**Calculated elastic constant C12, elastic constant C44 and band gap of crystals that contain sodium**

We begin with a table of 15 crystals that contain sodium and their elastic constant C12, elastic constant C44 and band gap. The values come from calculations with PBEsol, carried out in Quantum ESPRESSO.

```
crystal                C12 (GPa)  C44 (GPa)  band gap (eV)
Na2S (antifluorite)        16.69       17.7          2.427
NaAsF6 (Fm-3m)              5.79        3.7          4.909
NaPb3 (Cu3Au type)         32.70       17.4          0.000
NaAg2Sb (Heusler)          62.26       40.2          0.000
Cs2NaInF6 (Fm-3m)          25.14       21.3          5.569
NaSnAs (P6_3mc)            17.57       13.2          0.207
Na3LiCl4 (P-43m)           17.94        5.8          4.935
Na2TaNbO6 (Fm-3m)          73.73       77.7          1.925
NaScF4 (R-3m)              62.48       36.3          6.319
Na3Bi (Fm-3m)              18.86       23.2          0.000
NaAlGe (half-Heusler)      19.28       28.4          0.232
Na2PtH6 (Fm-3m)            15.10       17.9          3.356
NaMgSb (P4/nmm)             6.84       13.4          1.027
NaSbSe2 (R-3m)             23.41       23.3          0.584
NaPt2 (cubic Laves)       104.35       94.2          0.000
```

Of all the crystals listed, NaPt2 has the highest elastic constant C12, at 104.35 GPa. The lowest elastic constant C12 belongs to NaAsF6, at 5.79 GPa. If we compare the elastic constant C12 with the elastic constant C44, we see a general tendency for a higher elastic constant C12 to come with a higher elastic constant C44.

We should not read too much into this tendency. For NaPb3 the elastic constant C12 is 32.70 GPa and for Na3Bi it is 18.86 GPa, so NaPb3 has the higher elastic constant C12. Its elastic constant C44, however, is lower, at 17.4 GPa against 23.2 GPa. A further exception is Na3LiCl4 compared with Na2PtH6: its elastic constant C12 is higher (17.94 GPa against 15.10 GPa), yet its elastic constant C44 is lower (5.8 GPa against 17.9 GPa).